A table of crystals that contain strontium with their Poisson's ratio and Debye temperature

This table holds calculated Poisson's ratio and Debye temperature for 16 crystals that contain strontium. The method was PBE, run in the unnamed code.

```
crystal	structure	Poisson's ratio	elastic Debye temperature (K)
SrLa2O4	Cmcm	0.3826	258
Sr2NbBiO6	Amm2	0.3527	208
SrMn2O4	I4_1/a	0.3294	414
SrCaZr2O6	Pmm2	0.3224	436
Sr2ZrTiO6	Amm2	0.3159	448
SrHf2PbO6	Pmm2	0.3081	362
Sr6GaN5	P6_3/mcm	0.3005	304
SrCa5	C2/m	0.2979	192
Sr2Ca	C2/c	0.2977	145
Sr2HfNbO6	P4/mmm	0.2779	503
Sr2HfTiO6	Amm2	0.2681	473
Sr6AlGaN6	P-6	0.2462	354
BaSrHfTiO6	Pmm2	0.2462	486
Ba2SrHf3O9	P4/mmm	0.2419	475
SrCa3Hg2Sn2	P-4m2	0.2008	224
Sr3CaHg2Sn2	P-4m2	0.2000	205
```

The highest Poisson's ratio belongs to SrLa2O4, with 0.3826. The lowest Poisson's ratio belongs to Sr3CaHg2Sn2, with 0.2000. These crystals show no clear relation between Poisson's ratio and Debye temperature. A near match in Poisson's ratio (0.3005 for Sr6GaN5, 0.2977 for Sr2Ca) does not mean a near match in Debye temperature. Here it is 304 K against 145 K.